The table lists maximum shift of a host atom and defect formation energy for 11 oxygen interstitials in crystals that contain aluminium. All values were calculated with r2SCAN in the unnamed plane-wave code.

```
crystal     crystal structure                            defect  max. shift of a host atom (Å)  defect formation energy (eV)
LiAlO2               P4_12_12  O interstitial, cell of 33 atoms                          0.874                         1.704
AlGa2InO6                  R3  O interstitial, cell of 41 atoms                          0.673                         2.503
AlGaIn2N4                 I-4  O interstitial, cell of 33 atoms                          0.639                         0.934
Al2Ga2GeO8               C2/m  O interstitial, cell of 40 atoms                          0.577                         2.654
AlN                  wurtzite  O interstitial, cell of 49 atoms                          0.555                         1.471
Sc4AlN5                  R-3m  O interstitial, cell of 41 atoms                          0.406                         0.753
TiAlIr2                P4/mmm  O interstitial, cell of 33 atoms                          0.350                        -0.322
Al2O3                    C2/m  O interstitial, cell of 61 atoms                          0.336                         2.510
TiAl6Mo                  C2/m  O interstitial, cell of 25 atoms                          0.198                        -1.955
Al2Mo                  P4/mmm  O interstitial, cell of 37 atoms                          0.184                        -3.236
YAl2              cubic Laves  O interstitial, cell of 49 atoms                          0.181                        -3.786
```

The defect formation energy of the O interstitial in Al2Ga2GeO8 is the highest here, at 2.654 eV. That of the O interstitial in YAl2 is the lowest, at -3.786 eV. Where the defect formation energy is higher, the maximum shift of a host atom is mostly larger too. The O interstitial in Al2O3 and the O interstitial in AlGaIn2N4 go against this. The O interstitial in Al2O3 has the higher defect formation energy (2.510 eV against 0.934 eV) but the smaller maximum shift of a host atom (0.336 Å against 0.639 Å). Averaged over the 4 crystals that contain oxygen, the defect formation energy is 2.343 eV. Over all other crystals it is -0.877 eV. Compare the O interstitial in AlGa2InO6 (defect formation energy 2.503 eV, maximum shift of a host atom 0.673 Å) with the O interstitial in Al2O3 (defect formation energy 2.510 eV, maximum shift of a host atom 0.336 Å). The defect formation energy is nearly equal, the maximum shift of a host atom is not.

The defects are neutral. Their energies are for atoms exchanged with the pure elements.